Listed: product of resistivity and mean free path, lattice parameter a and density of 8 crystals of the Cu3Au type, computed with PBEsol in GPAW.

| crystal | resistivity × mean free path (×10⁻¹⁶ Ω m²) | a (Å) | density (g/cm³) |
|---|---|---|---|
| Au3Pt | 9.81 | 4.06 | 19.5 |
| Pt3Rh | 3.60 | 3.89 | 19.4 |
| Rh3Ir | 3.58 | 3.80 | 15.2 |
| TaRh3 | 9.75 | 3.85 | 14.2 |
| ZrRu3 | 5.35 | 3.91 | 11.0 |
| LuIn3 | 10.58 | 4.51 | 9.4 |
| Co3Cu | 5.73 | 3.50 | 9.3 |
| Li3Ag | 11.04 | 4.04 | 3.3 |

Li3Ag has the largest product of resistivity and mean free path in the table, at 11.04 ×10⁻¹⁶ Ω m². Rh3Ir has the smallest, at 3.58 ×10⁻¹⁶ Ω m². A larger product of resistivity and mean free path mostly goes with a larger lattice parameter a here. Against this trend, the lattice parameter a of TaRh3 (3.85 Å) is smaller than that of ZrRu3 (3.91 Å), even though the product of resistivity and mean free path of TaRh3 (9.75 ×10⁻¹⁶ Ω m²) is larger than that of ZrRu3 (5.35 ×10⁻¹⁶ Ω m²). The mean product of resistivity and mean free path is 5.64 ×10⁻¹⁶ Ω m² for the 3 crystals that contain rhodium and 8.50 ×10⁻¹⁶ Ω m² for all others.